## Calculated Young's modulus and Debye temperature of crystals of space group C2

Calculations with PET-OMat-S in UPET gave the Young's modulus and Debye temperature of 10 crystals of space group C2, which are listed in the table.

```
crystal,Young's modulus (GPa),elastic Debye temperature (K)
Mg2Cd2Te3Se,34.89,175.3
AlIn3Ag4Te8,36.05,160.6
Cd2Sn2AsP3,71.65,266.4
ZrSiO4,73.43,398.2
Ga2Cu2Se3S,75.98,284.7
Al3Cu2Ag,79.17,302.0
Zn2Ge2AsP3,113.44,388.4
Ga4Co6Ge3Sn,135.70,345.7
VCo2Ni2Mo,218.21,442.9
Al3Mo3Si2Ge,252.22,542.6
```

Across the table, the Young's modulus ranged from 34.89 GPa for Mg2Cd2Te3Se to 252.22 GPa for Al3Mo3Si2Ge. A higher Debye temperature tended to go with a higher Young's modulus. ZrSiO4 (Debye temperature 398.2 K, Young's modulus 73.43 GPa) and Al3Cu2Ag (Debye temperature 302.0 K, Young's modulus 79.17 GPa) did not fit: the crystal with the higher Debye temperature had the lower Young's modulus. The mean Young's modulus was 167.12 GPa for the 3 crystals that contain germanium and 84.20 GPa for all other entries.